# Calculated bulk modulus and volume per atom of crystals that contain titanium

The bulk modulus and volume per atom of 10 crystals that contain titanium were computed at the MACE-MPA-0 level with MACE. The table below gives the results.

\begin{tabular}{lrrr}
\hline
crystal & structure & bulk modulus (GPa) & volume per atom (Å³) \\
\hline
TiNbCN & P4mm & 286.9 & 10.6 \\
TiW2 & CdI2 type & 253.0 & 16.1 \\
Ti4FeNiIr2 & R-3m & 178.5 & 14.4 \\
TiTaCo5Ru & Pmm2 & 213.2 & 12.4 \\
TiNbP2 & Imm2 & 177.3 & 15.3 \\
ZrTiN2 & P4/mmm & 254.2 & 11.1 \\
Ti6CuIr & Pm-3 & 154.0 & 15.4 \\
Ba2Ti2S5O & I4/mmm & 76.5 & 21.0 \\
TiWN & P3m1 & 193.3 & 12.0 \\
TiNbV2Si8 & Pmm2 & 145.1 & 13.7 \\
\hline
\end{tabular}

Where the bulk modulus was higher, the volume per atom was usually smaller. Against this, TiW2 had a higher bulk modulus than TiNbV2Si8 (253.0 GPa and 145.1 GPa), while its volume per atom was larger (16.1 Å³ and 13.7 Å³). The 3 crystals that contain nitrogen had a mean volume per atom of 11.2 Å³. The others had a mean of 15.5 Å³.